Table of minimum direct gap, density and mean nearest-neighbour distance for crystals that contain oxygen

The following table contains the minimum direct gap, density and mean nearest-neighbour distance of 7 crystals that contain oxygen. These values were obtained by calculation with BLYP+D3, run in SIESTA 5.4.2. The column of mean atomic mass followed from the formula alone and was not part of the calculated results.

| crystal | mean atomic mass (u) | minimum direct gap (eV) | density (g/cm³) | mean nearest-neighbour distance (Å) |
|---|---|---|---|---|
| Cs2Rb2Br2O (I4/mmm) | 87.5 | 0.211 | 3.5 | 3.0247 |
| Mg2Zn3Cd2O7 (R3m) | 41.5 | 0.230 | 5.0 | 2.0270 |
| Rb2K2Br2O (I4/mmm) | 60.7 | 0.915 | 2.8 | 2.9752 |
| MgZn3O4 (Pmm2) | 35.6 | 1.429 | 4.7 | 2.0019 |
| ZnO (rock salt) | 40.7 | 2.139 | 6.7 | 2.1638 |
| Al2GaInO6 (R3) | 33.5 | 2.987 | 5.4 | 1.9392 |
| SiO2 (rutile) | 20.0 | 4.871 | 4.1 | 1.7857 |

A larger mean nearest-neighbour distance was usually found in the crystals whose mean atomic mass was higher. One exception was Mg2Zn3Cd2O7, whose mean atomic mass of 41.5 u was higher than the 40.7 u of ZnO, while its mean nearest-neighbour distance, 2.0270 Å, was smaller than that of ZnO, 2.1638 Å.